For 7 point defects in crystals that contain tellurium, we calculated the maximum gap near the Fermi level, defect formation energy and maximum shift of a host atom with PBE+D3(BJ), using CP2K, and the results are collected in the table below.

| crystal | crystal structure | defect | max. gap near the Fermi level (eV) | defect formation energy (eV) | max. shift of a host atom (Å) |
|---|---|---|---|---|---|
| ZnCd2HgTe4 | I-4 | Hg-on-Cd antisite (site 1 of 2), cell of 40 atoms | 0.284 | 0.560 | 0.02 |
| GeSb2Te2S2 | – | S-on-Te antisite (next to 3 Sb), sheet, cell of 28 atoms | 0.218 | −0.333 | 0.05 |
| Cs3TeF | Pm-3m | Te vacancy, cell of 34 atoms | 1.533 | 4.020 | 0.08 |
| Sb2Te2Se | R3m | Sb-on-Te antisite (3-fold site), cell of 35 atoms | 0.258 | 0.514 | 0.13 |
| LiSbTe2 | R-3m | Li-on-Sb antisite, −1% biaxial strain in the (0001) plane, cell of 28 atoms | 0.949 | −0.726 | 0.24 |
| AlInHgTe4 | I-4 | Te-on-In antisite, cell of 35 atoms | 0.486 | 2.260 | 0.28 |
| Sb4Te3Se3 | P2/m | Te vacancy (3-fold site), cell of 29 atoms | 0.263 | 1.585 | 0.40 |

Within this table, the defect formation energy and the maximum shift of a host atom show no clear relation to each other. Of all the entries, the Te vacancy in Sb4Te3Se3 reaches the largest maximum shift of a host atom, 0.40 Å, whereas the Hg-on-Cd antisite in ZnCd2HgTe4 shows the smallest, 0.02 Å.

Energies of the neutral defects are given relative to the pure elements, with which atoms are exchanged.